For each of 13 sheets that contain selenium, the table gives the mean nearest-neighbour distance and layer spacing as calculated with r2SCAN+D3(BJ) in GPAW.

```
crystal,form,mean nearest-neighbour distance (Å),layer spacing (Å)
GaSe,"turned 180°, Se over Se",2.45,8.71
AlSe,2 layers,2.45,8.23
GeSeS,2 layers,2.46,6.02
Pt4Se7S,2 layers,2.47,5.38
VSe2,3 layers,2.47,6.20
GaInSeS,3 layers,2.49,8.12
MoSe2,2 layers,2.53,6.42
TiSe2,4 layers,2.55,6.07
GeSe2,"turned 180°, Se over a deeper Se",2.55,6.15
TaPtTe2Se2,2 layers,2.58,6.48
GaIn5Se6,2 layers,2.59,8.42
InSe,3 layers,2.66,8.47
HfTeSe,"turned 180°, Se over Te",2.74,7.18
```

TaPtTe2Se2 (2.58 Å) and GaIn5Se6 (2.59 Å) differ little in mean nearest-neighbour distance. Their layer spacing, however, is 6.48 Å and 8.42 Å respectively. In this table the mean nearest-neighbour distance and the layer spacing show no clear relation.